Table: minimum optical phonon frequency and maximum zone-centre phonon frequency without LO shift for crystals of four elements

We look at 7 crystals of four elements in this table. The columns hold the minimum optical phonon frequency and maximum zone-centre phonon frequency without LO shift. Every value was calculated with the unnamed code using HISS.

| crystal | min. optical phonon at Γ (cm⁻¹) | max. phonon at Γ, no LO shift (cm⁻¹) |
|---|---|---|
| Ba2TaFeO6 (Fm-3m) | 131.0 | 837.21 |
| Li2Al2SeS3 (C2) | 112.3 | 447.65 |
| SiGeSn2O8 (I-4m2) | 108.4 | 997.55 |
| Al2Cu2SeS3 (C2) | 78.3 | 450.54 |
| Ga2Cu2Se3S (C2) | 70.2 | 352.65 |
| Mg2GaAgTe4 (I-42m) | 43.5 | 263.30 |
| AlGaIn2Se4 (I-42m) | -46.2 | 387.41 |

For SiGeSn2O8 the maximum zone-centre phonon frequency without LO shift is 997.55 cm⁻¹. No crystal in the table goes above that. For Mg2GaAgTe4 it is 263.30 cm⁻¹, and none goes below. The maximum zone-centre phonon frequency without LO shift and the minimum optical phonon frequency tend to rise together in this table. A crystal with a higher maximum zone-centre phonon frequency without LO shift will most often have a higher minimum optical phonon frequency. A few may break the pattern.

The trend does not hold for every pair. Compare SiGeSn2O8 with Ba2TaFeO6. The maximum zone-centre phonon frequency without LO shift of SiGeSn2O8 is 997.55 cm⁻¹, that of Ba2TaFeO6 is 837.21 cm⁻¹. But the minimum optical phonon frequency of SiGeSn2O8 is lower, at 108.4 cm⁻¹ against 131.0 cm⁻¹. The mean maximum zone-centre phonon frequency without LO shift is 334.45 cm⁻¹ for the 3 crystals that contain gallium. It is 683.24 cm⁻¹ for the others in the table. Read the minus signs in this table with care. Each negative phonon frequency marks an imaginary frequency. So the structure, in this form, is not stable.